This table collects mean nearest-neighbour distance and shear modulus for 17 crystals that contain calcium, all obtained from PET-OMAD-S calculations in UPET 0.3.1.

```
crystal,mean nearest-neighbour distance (Å),shear modulus (GPa)
CaPb2BiAs (P3m1),3.056,4.59
CaSc2Sn2 (P4mm),2.889,10.62
Ca6GaAu (C2/m),3.059,12.80
SrCa2La (P4/mmm),3.759,13.84
Ca5Br8Cl2 (P4/n),2.889,16.06
BaCaPd4Bi4 (I4/mmm),2.907,17.07
Ca3CdHg2 (P-3m1),3.200,20.84
CaF2 (Pnnm),2.241,24.14
Ca6As2Br3Cl3 (P-4m2),2.848,25.08
Ca2Mg3CdSb4 (Cm),2.910,25.28
CaPbS2 (R-3m),2.862,33.05
BaCa2BiN (P4/mmm),2.727,37.11
CaCu5 (P6/mmm),2.537,44.40
BaCaPd4P4 (I4/mmm),2.556,45.18
CaCu4Pt (P-6m2),2.559,49.50
Sr3CaZn2W2O12 (P1),2.043,57.32
CaPd5 (P6/mmm),2.709,59.90
```

Of all entries, CaPd5 has the highest shear modulus (59.90 GPa). The lowest belongs to CaPb2BiAs (4.59 GPa). Crystals with a higher shear modulus mostly have a smaller mean nearest-neighbour distance. One exception is Ca3CdHg2 against CaSc2Sn2: Ca3CdHg2 has the higher shear modulus (20.84 GPa against 10.62 GPa), yet its mean nearest-neighbour distance is larger (3.200 Å against 2.889 Å).